Density of states near the Fermi level and lattice parameter a of crystals of space group P-6m2 that contain sulfur from calculation

Calculations with PBE+D3(BJ) in VASP 6.6.1 supplied the density of states near the Fermi level and lattice parameter a shown here for 14 crystals of space group P-6m2 that contain sulfur. Some of these crystals exist only on paper. Calculations of this kind cannot show whether all of them can be made.

```json
[
  {"crystal": "GaAuS2", "DOS within 0.2 eV of the Fermi level (states/eV per atom)": 0.286, "a (Å)": 3.823},
  {"crystal": "ReSnS4", "DOS within 0.2 eV of the Fermi level (states/eV per atom)": 0.379, "a (Å)": 3.414},
  {"crystal": "TaWS4", "DOS within 0.2 eV of the Fermi level (states/eV per atom)": 0.385, "a (Å)": 3.228},
  {"crystal": "NbWSe2S2", "DOS within 0.2 eV of the Fermi level (states/eV per atom)": 0.475, "a (Å)": 3.274},
  {"crystal": "HfTeS", "DOS within 0.2 eV of the Fermi level (states/eV per atom)": 0.511, "a (Å)": 3.612},
  {"crystal": "PtSeS", "DOS within 0.2 eV of the Fermi level (states/eV per atom)": 0.579, "a (Å)": 3.484},
  {"crystal": "ZrReS4", "DOS within 0.2 eV of the Fermi level (states/eV per atom)": 0.588, "a (Å)": 3.378},
  {"crystal": "VNiS4", "DOS within 0.2 eV of the Fermi level (states/eV per atom)": 0.596, "a (Å)": 3.242},
  {"crystal": "NbMnS4", "DOS within 0.2 eV of the Fermi level (states/eV per atom)": 0.704, "a (Å)": 3.198},
  {"crystal": "NbVSe2S2", "DOS within 0.2 eV of the Fermi level (states/eV per atom)": 0.734, "a (Å)": 3.288},
  {"crystal": "TaBiS4", "DOS within 0.2 eV of the Fermi level (states/eV per atom)": 0.737, "a (Å)": 3.458},
  {"crystal": "NbCoS4", "DOS within 0.2 eV of the Fermi level (states/eV per atom)": 0.759, "a (Å)": 3.275},
  {"crystal": "TaNbSe2S2", "DOS within 0.2 eV of the Fermi level (states/eV per atom)": 0.857, "a (Å)": 3.363},
  {"crystal": "NbTeS", "DOS within 0.2 eV of the Fermi level (states/eV per atom)": 1.161, "a (Å)": 3.389}
]
```

Values of lattice parameter a range from 3.198 Å for NbMnS4 up to 3.823 Å for GaAuS2. Sorted by lattice parameter a, the crystals fall in no recognizable order of density of states near the Fermi level. Similar lattice parameter a need not mean similar density of states near the Fermi level: ZrReS4 (3.378 Å, 0.588 states/eV per atom) and NbTeS (3.389 Å, 1.161 states/eV per atom) show this.